Densities of states near the Fermi level of crystals of space group P4/mmm

Calculations with AM05, carried out in SIESTA, yielded the densities of states near the Fermi level of the 14 crystals of space group P4/mmm shown in the table. Before the present calculations, all structures had been relaxed using PBEsol. Unlike the other columns, the mean atomic mass is derived directly from the formula rather than calculated.

\begin{tabular}{lrr}
\hline
crystal & mean atomic mass (u) & DOS within 0.2 eV of the Fermi level (states/eV per atom) \\
\hline
TlPt5Si & 173 & 0.46 \\
TiTaRu2 & 108 & 0.77 \\
Al2PtRh & 88 & 0.40 \\
ZrRuPb2O6 & 70 & 0.43 \\
Ba2HfNbO6 & 64 & 0.21 \\
SrTi2PbS6 & 58 & 0.30 \\
Ba2ZrNbO6 & 55 & 0.21 \\
Al2NiRh & 54 & 0.42 \\
V2AlFe3 & 49 & 0.85 \\
KLaRu2O6 & 48 & 0.70 \\
La2ScFeO6 & 47 & 0.39 \\
Sr2ZrRuO6 & 46 & 0.47 \\
CrWO6 & 41 & 0.41 \\
Sr2TiNbO6 & 41 & 0.19 \\
\hline
\end{tabular}

Values of density of states near the Fermi level extend from 0.19 states/eV per atom, calculated for Sr2TiNbO6, up to 0.85 states/eV per atom, calculated for V2AlFe3. No consistent connection is found here between mean atomic mass and density of states near the Fermi level.